Comparing density of states near the Fermi level, mean nearest-neighbour distance and density across crystals of three elements

We calculated the density of states near the Fermi level, mean nearest-neighbour distance and density of 10 crystals of three elements with r2SCAN. The calculations were run in GPAW 26.7.0. The results are in the table. We did not calculate the mean atomic mass. It comes directly from the formula of each crystal.

```
crystal            DOS within 0.2 eV of the Fermi level (states/eV per atom)  mean atomic mass (u)  mean nearest-neighbour distance (Å)  density (g/cm³)
HgPb2H6 (I4/mmm)                                                        0.15                 69.00                                2.101            9.123
InAgSe2 (P3m1)                                                          0.17                 95.16                                2.582            5.568
Li2InPb (Heusler)                                                       0.30                 83.97                                2.997            6.729
ZrMoN2 (P-3m1)                                                          0.35                 53.80                                2.224            8.070
ZnPtGe2 (P-3m1)                                                         0.41                101.43                                2.560            9.439
MoSiC2 (P3m1)                                                           0.43                 37.01                                1.932            5.324
TaNb2N3 (P-3m1)                                                         0.43                 68.13                                2.192           10.580
LiPt2Ge (Heusler)                                                       0.49                117.43                                2.620           14.091
SrPd2Si2 (I4/mmm)                                                       0.54                 71.33                                2.648            6.357
LiSnO3 (P4mm)                                                           0.66                 34.73                                2.027            4.385
```

The mean nearest-neighbour distance is largest for Li2InPb, at 2.997 Å. It is smallest for MoSiC2, at 1.932 Å. There is a trend in the table. Crystals with a larger mean nearest-neighbour distance tend to have a higher mean atomic mass.

The trend does not hold for SrPd2Si2 and ZnPtGe2. SrPd2Si2 has a mean nearest-neighbour distance of 2.648 Å and ZnPtGe2 one of 2.560 Å. Still, the mean atomic mass of SrPd2Si2 is lower: 71.33 u against 101.43 u. A similar mean nearest-neighbour distance does not mean a similar mean atomic mass. LiPt2Ge and SrPd2Si2 have 2.620 Å and 2.648 Å for mean nearest-neighbour distance. For mean atomic mass they have 117.43 u and 71.33 u.